# Summary of calculated gap between filled and empty levels and maximum atomic spin moment in arsenic-doped crystals that contain oxygen

Below are 6 arsenic-doped crystals that contain oxygen with their gap between filled and empty levels and maximum atomic spin moment, each calculated with PBE using CP2K 2026.2. We took the structures as relaxed with PBEsol and did not relax them again.

```
crystal    crystal structure                      defect  gap between filled and empty levels (eV)  max. spin moment of an atom (μB)
Ta2O5                   Pbam  As-doped, cell of 28 atoms                                     1.054                              0.90
Ba2HfTiO6               P4mm  As-doped, cell of 30 atoms                                     0.329                              0.82
MgO                rock salt  As-doped, cell of 32 atoms                                     0.000                              0.78
YTaO4                   P2/c  As-doped, cell of 24 atoms                                     0.293                              0.59
Mg4ZnO5                 C2/m  As-doped, cell of 30 atoms                                     0.294                              0.67
Si2N2O                Cmc2_1  As-doped, cell of 30 atoms                                     0.965                              0.92
```

The gap between filled and empty levels and the maximum atomic spin moment tend to move in the same direction here, so crystals with a larger gap between filled and empty levels generally have a larger maximum atomic spin moment. One exception is As-doped Ta2O5, with a gap between filled and empty levels of 1.054 eV and a maximum atomic spin moment of 0.90 μB, compared with As-doped Si2N2O, with a gap between filled and empty levels of 0.965 eV and a maximum atomic spin moment of 0.92 μB. Its gap between filled and empty levels is larger, but its maximum atomic spin moment is smaller. The gap between filled and empty levels spans from 0.000 eV for As-doped MgO to 1.054 eV for As-doped Ta2O5.